Calculations with HSEsol, carried out in the unnamed code, give the density, density of states near the Fermi level and mean nearest-neighbour distance of the 21 crystals that contain carbon listed below.

| crystal | structure | density (g/cm³) | DOS within 0.2 eV of the Fermi level (states/eV per atom) | mean nearest-neighbour distance (Å) |
|---|---|---|---|---|
| Sc2GaC | P6_3/mmc | 4.22 | 0.350 | 2.4564 |
| Ti2C | CdI2 type | 4.65 | 0.403 | 2.0865 |
| Ti2CN | Pnnm | 5.32 | 0.250 | 2.1040 |
| Sn7C | P-43m | 6.13 | 0.168 | 2.4741 |
| Zr2C | R-3m | 6.39 | 0.407 | 2.2734 |
| Zr2GaC | P6_3/mmc | 6.62 | 0.230 | 2.4485 |
| Zr4CN2 | I-4m2 | 6.97 | 0.490 | 2.2399 |
| Ti2Nb2CN3 | P4mm | 7.01 | 0.310 | 2.1017 |
| Zr2CN | Pnnm | 7.10 | 0.218 | 2.2934 |
| Nb2V2CN3 | P4mm | 7.43 | 0.526 | 2.0326 |
| Zr2Nb2CN3 | P4mm | 7.84 | 0.277 | 2.1807 |
| Nb4VC2N3 | P-6m2 | 7.87 | 0.351 | 2.1697 |
| GaMo2C | P6_3/mmc | 8.87 | 0.444 | 2.2486 |
| Ni6Cu2C | Fm-3m | 9.08 | 0.313 | 1.9786 |
| In2Ni6C | Fm-3m | 9.57 | 0.445 | 2.0365 |
| Nb4WC2N3 | P-6m2 | 9.79 | 0.290 | 2.1956 |
| HfTaNbC3 | Imm2 | 12.00 | 0.237 | 2.2303 |
| Hf2C | CdI2 type | 12.60 | 0.466 | 2.2567 |
| Hf2C | R-3m | 12.70 | 0.477 | 2.2494 |
| Hf4CN2 | I-4m2 | 13.46 | 0.461 | 2.2215 |
| Ta2C | CdI2 type | 15.31 | 0.201 | 2.1716 |

At one end of the range lies Nb2V2CN3, with a density of states near the Fermi level of 0.526 states/eV per atom. At the other lies Sn7C, with 0.168 states/eV per atom. Here, density of states near the Fermi level and mean nearest-neighbour distance vary without any clear connection between them.